**Calculated band gap, mean nearest-neighbour distance and density of crystals that contain gallium**

For each of 6 crystals that contain gallium, the workflow calculated the band gap, mean nearest-neighbour distance and density with r2SCAN, using GPAW. The results are collected in the following table.

```
crystal     structure  band gap (eV)  mean nearest-neighbour distance (Å)  density (g/cm³)
Ga2PbTe4         Cccm            1.0                                 2.74            6.246
NaGaTe2         I-42d            2.0                                 2.74            4.291
TiGa        CsCl type            0.0                                 2.73            6.257
Al2GaInSb4      P-42m            0.6                                 2.69            4.940
ScGaAu         P6_3mc            0.0                                 2.69            9.374
Ga2BAs3          P3m1            0.3                                 2.27            5.231
```

For most pairs of crystals in the table, the one whose density is higher has the smaller band gap. Not every pair fits the tendency. The density of Ga2PbTe4 (6.246 g/cm³) is higher than that of Al2GaInSb4 (4.940 g/cm³), but the band gap of Ga2PbTe4, 1.0 eV, is larger than the 0.6 eV found for Al2GaInSb4. The crystals Ga2PbTe4 and TiGa have nearly the same density (6.246 g/cm³ and 6.257 g/cm³) but clearly different values of band gap, 1.0 eV and 0.0 eV respectively.